For 12 point defects in crystals that contain aluminium, the table reports the maximum gap near the Fermi level and defect formation energy as calculated with r2SCAN in GPAW 26.7.0.

```
crystal    crystal structure                                               defect  max. gap near the Fermi level (eV)  defect formation energy (eV)
GaAlAs2                   Cm           As vacancy (site 4 of 4), cell of 31 atoms                                 1.0                         4.393
NaAlI4                  Pnma                         Na vacancy, cell of 23 atoms                                 4.0                         3.842
Al2GaBAs4                 Pm           As vacancy (site 2 of 4), cell of 31 atoms                                 0.4                         3.674
AlIn2SbP2               Imm2  P vacancy (next to 2 Al and 2 In), cell of 29 atoms                                 0.3                         3.473
AlInS3              P6_3/mmc                    In interstitial, cell of 31 atoms                                 0.6                         2.582
Al2TeSe                    –                  Te vacancy, sheet, cell of 35 atoms                                 1.3                         2.408
AlIn6As6P                 Cm                     P interstitial, cell of 29 atoms                                 0.5                         2.247
AlAs                wurtzite                     H interstitial, cell of 37 atoms                                 2.1                         2.050
AlF3               ReO3 type                     F interstitial, cell of 33 atoms                                 8.2                         1.713
Al6As3PN2               P31m                    P-on-N antisite, cell of 36 atoms                                 0.4                         0.506
AlBN2                    R3m                   B-on-Al antisite, cell of 28 atoms                                 3.9                         0.190
Al3Ga2Sb5                R3m    Ga-on-Al antisite (site 1 of 3), cell of 30 atoms                                 0.9                         0.078
```

No crystal here exceeds the F interstitial in AlF3 in maximum gap near the Fermi level (8.2 eV), and none falls below the P vacancy in AlIn2SbP2 (0.3 eV). Knowing the maximum gap near the Fermi level of a crystal here says little about its defect formation energy. A mean maximum gap near the Fermi level of 0.4 eV holds for the 3 crystals that contain phosphorus, against 2.5 eV for the rest.

Each defect is neutral, and its energy counts atoms as exchanged with the pure elements.